Debye temperature and Poisson's ratio of crystals that contain indium, calculated values

Below are 11 crystals that contain indium with their Debye temperature and Poisson's ratio. The values were calculated with PET-OMat-S, using UPET 0.3.1. Unlike the other columns, the mean atomic mass follows directly from the formula.

| crystal | structure | elastic Debye temperature (K) | Poisson's ratio | mean atomic mass (u) |
|---|---|---|---|---|
| In3Cu3AgSn | Pmm2 | 198 | 0.35 | 95.21 |
| In4SbAs2P | Cm | 225 | 0.28 | 95.23 |
| Al3InSb3As | R3m | 263 | 0.27 | 79.50 |
| In5Sb4P | R3m | 191 | 0.30 | 109.21 |
| Ca3LaIn4 | I-4m2 | 220 | 0.26 | 89.80 |
| ZnInAsTe | R3m | 223 | 0.28 | 95.68 |
| AlGaIn4P6 | Pm | 330 | 0.27 | 61.82 |
| ScInN2 | P-3m1 | 455 | 0.31 | 46.95 |
| YAl2InN4 | Pm | 510 | 0.30 | 39.21 |
| InTlCu2Se2S2 | P-4 | 220 | 0.33 | 83.54 |
| In2Cu2TeS3 | C2 | 247 | 0.32 | 72.56 |

YAl2InN4 has the highest Debye temperature in the table (510 K). The lowest Debye temperature belongs to In5Sb4P (191 K). There is a tendency for the Debye temperature to be lower in crystals whose mean atomic mass is higher. In4SbAs2P and InTlCu2Se2S2 go against this. The mean atomic mass of In4SbAs2P is higher (95.23 u against 83.54 u), but its Debye temperature is higher (225 K against 220 K). The mean Debye temperature is 368 K for the 3 crystals that contain aluminium and 247 K for the remainder. Whether each of these crystals can actually be made is not something these calculations show. Some are known only on paper.